I ran PBEsol calculations in VASP for 9 silicon-doped crystals, and the table collects their substitution energy and maximum gap near the Fermi level.

| crystal | crystal structure | defect | substitution energy (eV) | max. gap near the Fermi level (eV) |
|---|---|---|---|---|
| Al5InN6 | P3m1 | Si-doped, cell of 48 atoms | 5.4 | 0.4 |
| Ge3SnSe8 | P-4 | Si-doped, cell of 24 atoms | -0.6 | 1.4 |
| MgGa2GeN4 | I-4 | Si-doped, cell of 40 atoms | -0.3 | 2.0 |
| TiO2 | P4_2/mnm | Si-doped, cell of 24 atoms | 1.5 | 1.8 |
| Sc3Ga2InN6 | Cm | Si-doped, cell of 48 atoms | -1.1 | 1.3 |
| AlGa2InO6 | Cm | Si-doped, cell of 30 atoms | -1.0 | 2.2 |
| ZrHfGe2O8 | I-4 | Si-doped, cell of 24 atoms | -3.0 | 4.1 |
| HfO2 | P4_2/nmc | Si-doped, cell of 24 atoms | 3.0 | 4.2 |
| GeP | – | Si-doped, sheet, cell of 36 atoms | -0.3 | 1.6 |

Knowing the substitution energy of a crystal here tells you little about its maximum gap near the Fermi level. The largest maximum gap near the Fermi level in the table belongs to Si-doped HfO2 (4.2 eV), the smallest to Si-doped Al5InN6 (0.4 eV). Averaged over the 4 crystals that contain oxygen, the maximum gap near the Fermi level is 3.1 eV, against 1.3 eV for the rest. For the defects, I used the neutral state and the pure elements as the source and sink of atoms.